### Effective electron mass and minimum direct gap for crystals that contain bromine

This page gathers effective electron mass and minimum direct gap for 10 crystals that contain bromine. None of these numbers are measured. They come from LDA calculations run in FLEUR MaX-R8.1. Before running these calculations, we relaxed all structures with PBE+D3(BJ). The mean atomic mass does not come out of the calculations but follows from the chemical formula. These results say nothing about whether each crystal can be made. A few of them exist only on paper.

| crystal | mean atomic mass (u) | electron mass (mₑ) | minimum direct gap (eV) |
|---|---|---|---|
| Zr2BrN2Cl (R3m) | 54.3 | 0.872 | 2.015 |
| Mg2IBr3 (P3m1) | 69.2 | 0.267 | 2.725 |
| CaCdBr4 (C2/m) | 78.7 | 0.329 | 2.769 |
| Sb2IBrO2 (P4mm) | 80.4 | 0.355 | 1.542 |
| CdBr2 (R-3m) | 90.7 | 0.245 | 2.614 |
| AgSbBr4 (P2/m) | 91.5 | 0.633 | 1.277 |
| Ag4I2BrCl (I4mm) | 100.1 | 0.177 | 0.795 |
| BiBrO (P4/nmm) | 101.6 | 0.404 | 2.215 |
| Bi2SBr2O (P-4m2) | 104.3 | 0.223 | 1.465 |
| Bi2IBrO2 (P4mm) | 109.5 | 0.382 | 1.858 |

We do not see any clear link between mean atomic mass and effective electron mass for these crystals. Zr2BrN2Cl comes out on top in effective electron mass, at 0.872 mₑ, while Ag4I2BrCl sits at the bottom with 0.177 mₑ. CdBr2 and AgSbBr4 have nearly the same mean atomic mass (90.7 u and 91.5 u), but their effective electron mass differs clearly: 0.245 mₑ against 0.633 mₑ.